Calculations with optB88-vdW in Quantum ESPRESSO provided the band gaps of 9 crystals of three elements, which are presented in the following table. Structural relaxation was carried out beforehand with a different method, r2SCAN+D3(BJ). The mean atomic mass is determined by the formula of each crystal and is therefore independent of the calculations.

<table>
<tr><th>crystal</th><th>structure</th><th>band gap (eV)</th><th>mean atomic mass (u)</th></tr>
<tr><td>HfSnS4</td><td>P-3m1</td><td>1.01</td><td>70.9</td></tr>
<tr><td>WTeS</td><td>Pm</td><td>0.00</td><td>114.5</td></tr>
<tr><td>Sb2Te2S</td><td>Cm</td><td>0.47</td><td>106.2</td></tr>
<tr><td>Bi2Te2S</td><td>R-3m</td><td>0.35</td><td>141.0</td></tr>
<tr><td>VSn2Se6</td><td>R-3</td><td>0.00</td><td>84.7</td></tr>
<tr><td>ScInTe3</td><td>P3m1</td><td>0.31</td><td>108.5</td></tr>
<tr><td>CaMg2Cl6</td><td>C2/m</td><td>5.05</td><td>33.5</td></tr>
<tr><td>MoSeS</td><td>R3m</td><td>0.81</td><td>69.0</td></tr>
<tr><td>ScSbTe3</td><td>P3m1</td><td>0.79</td><td>109.9</td></tr>
</table>

Of the crystals in the table, 5 contain tellurium. Their band gap averages 0.38 eV, against 1.72 eV for the others. An inverse relation between mean atomic mass and band gap is apparent. Crystals whose mean atomic mass is higher generally have a smaller band gap, though not in every case. ScSbTe3 and VSn2Se6 go against this tendency. ScSbTe3 has the higher mean atomic mass of the two (109.9 u against 84.7 u). Yet its band gap is larger: 0.79 eV against 0.00 eV.